The density of states near the Fermi level, defect formation energy and maximum shift of a host atom of point defects in crystals that contain beryllium

I used GPAW with PBEsol to calculate the density of states near the Fermi level, defect formation energy and maximum shift of a host atom for 10 point defects in crystals that contain beryllium. The table gives the values I obtained.

```
crystal    crystal structure                                                                    defect  DOS within 0.4 eV of the Fermi level (states/eV per atom)  defect formation energy (eV)  max. shift of a host atom (Å)
TaBe12                I4/mmm                        Ta-on-Be antisite (14-fold site), cell of 26 atoms                                                      0.194                           3.4                          0.695
BeGeAsP                  R3m                                              Be vacancy, cell of 27 atoms                                                      0.200                           2.2                          0.181
TiBe12                I4/mmm                               Be vacancy (10-fold site), cell of 25 atoms                                                      0.222                           1.6                          0.083
YNbBe2Si2              P-3m1  B interstitial, +2% biaxial strain in the (0001) plane, cell of 25 atoms                                                      0.272                           1.3                          0.276
Be2Mo               P6_3/mmc                         Mo-on-Be antisite (site 2 of 2), cell of 36 atoms                                                      0.354                           3.9                          0.139
TaVBe2B2               P-6m2                                       Ta-on-Be antisite, cell of 24 atoms                                                      0.379                           6.8                          0.332
Be4GaRe                F-43m                                              Ga vacancy, cell of 23 atoms                                                      0.402                           2.1                          0.115
MnBe2               P6_3/mmc                                Be vacancy (site 1 of 2), cell of 35 atoms                                                      0.625                           2.0                          0.064
Ta2Be                 I4/mcm                                       Be-on-Ta antisite, cell of 24 atoms                                                      0.695                           2.1                          0.127
Ti3Be2Ga               P-3m1                                       Ga-on-Be antisite, cell of 36 atoms                                                      0.720                          −0.5                          0.655
```

I found the largest maximum shift of a host atom for the Ta-on-Be antisite in TaBe12, at 0.695 Å, while the smallest belongs to the Be vacancy in MnBe2, at 0.064 Å. For these crystals, knowing the density of states near the Fermi level does not tell me much about the maximum shift of a host atom.

I treated the defects as neutral, and the defect energies are given for exchange of atoms with the pure elements.